### Computed volume per atom, effective electron mass and formation energy of crystals of four elements

Below are the volume per atom, effective electron mass and formation energy of 8 crystals of four elements. All values were calculated with AM05 using SIESTA.

| crystal | volume per atom (Å³) | electron mass (mₑ) | formation energy (eV/atom) |
|---|---|---|---|
| MgPbSeS (R3m) | 23.50 | 0.28 | -0.9257 |
| CsRbCd2Br6 (Fm-3m) | 34.17 | 0.13 | -1.3540 |
| Li2AlRhO4 (P-3m1) | 10.87 | 0.90 | -1.7424 |
| Li2ScRhO4 (P-3m1) | 12.13 | 1.04 | -1.9826 |
| AlGa2InO6 (Cm) | 11.37 | 0.24 | -2.0079 |
| ScInCdO4 (R3m) | 13.87 | 0.23 | -2.1142 |
| Sr2ZrPbO6 (P4/mmm) | 14.83 | 0.19 | -2.4833 |
| LuAl2InO6 (R3) | 10.17 | 0.35 | -2.7692 |

With 34.17 Å³, CsRbCd2Br6 has the largest volume per atom listed, while LuAl2InO6 has the smallest at 10.17 Å³. Effective electron mass and volume per atom tend to move in opposite directions here: a larger volume per atom mostly comes with a smaller effective electron mass. One exception is MgPbSeS: its volume per atom is larger than that of ScInCdO4 (23.50 Å³ against 13.87 Å³), yet its effective electron mass is larger (0.28 mₑ against 0.23 mₑ). The comparison of Li2ScRhO4 with LuAl2InO6 gives one more exception. Here Li2ScRhO4 shows the larger volume per atom, 12.13 Å³ against 10.17 Å³, whereas its effective electron mass of 1.04 mₑ is larger than the value of 0.35 mₑ for LuAl2InO6. A mean volume per atom of 10.80 Å³ is found for the 3 crystals that contain aluminium, against 19.70 Å³ for the others.